### A worked example: mean nearest-neighbour distance and band gap in crystals that contain boron

We calculated the mean nearest-neighbour distance and band gap of 10 crystals that contain boron with GFN1-xTB, running the calculations in tblite. The table gathers the results. Unlike the other values, the mean atomic mass is simply worked out from the formula of each crystal.

| crystal | structure | mean nearest-neighbour distance (Å) | band gap (eV) | mean atomic mass (u) |
|---|---|---|---|---|
| B5SbP6 | Cm | 1.998 | 0.0 | 30.14 |
| AlB5As2N4 | P3m1 | 1.750 | 0.0 | 23.91 |
| AlB5P2N4 | P3m1 | 1.667 | 0.0 | 16.58 |
| B8As3PN4 | R3m | 1.715 | 0.3 | 24.89 |
| InB4P5 | Cm | 2.046 | 0.4 | 31.29 |
| B7P3N4 | R3m | 1.670 | 1.0 | 16.04 |
| B4BiAsP2 | Pmm2 | 2.044 | 1.1 | 48.64 |
| B4P3N | Cm | 1.804 | 1.2 | 18.77 |
| B2AsP | Pm | 1.998 | 1.6 | 31.88 |
| B2AsP | P3m1 | 2.001 | 2.2 | 31.88 |

Scanning the mean nearest-neighbour distance column, you will find the largest value for InB4P5, at 2.046 Å, and the smallest for AlB5P2N4, at 1.667 Å. Sort the rows by mean atomic mass and the mean nearest-neighbour distance mostly climbs along with it, so a higher mean atomic mass usually means a larger mean nearest-neighbour distance. B8As3PN4 and B4P3N run against this tendency. B8As3PN4 has the higher mean atomic mass of the two (24.89 u and 18.77 u), while its mean nearest-neighbour distance is smaller (1.715 Å and 1.804 Å).